The band gap and effective electron mass of 10 crystals that contain indium were computed at the PBE+D3 level with CP2K. The table below collects the results. The crystal structures had been relaxed with PBE before these calculations. The column for mean atomic mass was derived from the chemical formula, not calculated.

```
crystal,structure,band gap (eV),electron mass (mₑ),mean atomic mass (u)
AlGaIn2Se6,Cm,0.5,0.2,80
GaIn5P6,P31m,0.6,0.1,69
Ga2In3P5,I-4m2,0.7,0.1,64
GaInS3,Cm,0.9,0.2,56
AlInS3,R-3,1.2,0.1,48
Al2GaIn3N6,Cm,0.8,0.1,46
In2Ge2O7,C2/m,1.7,0.2,44
AlGaInN3,P3m1,0.8,0.1,42
AlInO3,R3c,2.3,0.3,38
Al3Ga2InN6,Cm,2.0,0.2,35
```

As a tendency, the band gap was smaller for crystals with a higher mean atomic mass. AlInS3 was an exception when compared with AlGaInN3. Its mean atomic mass was higher, 48 u against 42 u, and yet its band gap was larger, 1.2 eV against 0.8 eV. At 2.3 eV, AlInO3 showed the largest band gap of the table. AlGaIn2Se6 showed the smallest band gap, at 0.5 eV. Averaged over the 7 crystals that contain gallium, the band gap was 0.9 eV. For the remaining crystals the mean was 1.7 eV.